Maximum gap near the Fermi level and maximum atomic spin moment of point defects in crystals that contain aluminium: calculated values

This table gathers maximum gap near the Fermi level and maximum atomic spin moment for 14 point defects in crystals that contain aluminium. All of them came from r2SCAN calculations run in VASP 6.6.1. The calculations started from structures that had already been relaxed with PBEsol.

| crystal | crystal structure | defect | max. gap near the Fermi level (eV) | max. spin moment of an atom (μB) |
|---|---|---|---|---|
| MgAl2O4 | Imma | Mg-on-Al antisite (4-fold site), cell of 28 atoms | 5.6 | 0.189 |
| KAlSiO4 | P6_3 | Al vacancy, cell of 41 atoms | 4.4 | 0.543 |
| AlN | wurtzite | C-doped, cell of 36 atoms | 3.5 | 0.313 |
| Al2O3 | R-3c | Pb-doped, cell of 40 atoms | 3.3 | 0.282 |
| ScAlIn2O6 | R3 | In vacancy (site 2 of 2), cell of 39 atoms | 3.0 | 0.479 |
| Al5GaN6 | P31m | N vacancy (site 2 of 3), cell of 35 atoms | 3.0 | 0.051 |
| GaAl3N4 | P-43m | Al vacancy, cell of 31 atoms | 2.5 | 0.469 |
| Al2CdS4 | I-4 | In-doped, cell of 35 atoms | 2.5 | 0.288 |
| Al3BN4 | P-42m | Al vacancy (site 2 of 2), +2.4% biaxial strain in the (001) plane, cell of 31 atoms | 2.3 | 0.469 |
| Li2AlFeO4 | Pmn2_1 | Fe-on-Al antisite, cell of 32 atoms | 1.8 | 4.058 |
| YAl4GaN6 | Cm | N interstitial, cell of 37 atoms | 1.0 | 0.425 |
| Al4InSb5 | R3m | Al vacancy (site 3 of 4), cell of 29 atoms | 0.7 | 0.120 |
| Al3InN4 | P3m1 | Al vacancy (site 2 of 3), cell of 31 atoms | 0.7 | 0.535 |
| Al4AsP3 | R3m | Al interstitial, cell of 49 atoms | 0.6 | 0.073 |

Among these crystals, the Mg-on-Al antisite in MgAl2O4 had the largest maximum gap near the Fermi level, at 5.6 eV, and the Al interstitial in Al4AsP3 the smallest, at 0.6 eV. No clear link between the maximum atomic spin moment and the maximum gap near the Fermi level emerged from these values. Averaged over the 5 crystals that contain oxygen, the maximum gap near the Fermi level came to 3.6 eV. For the others it was 1.9 eV.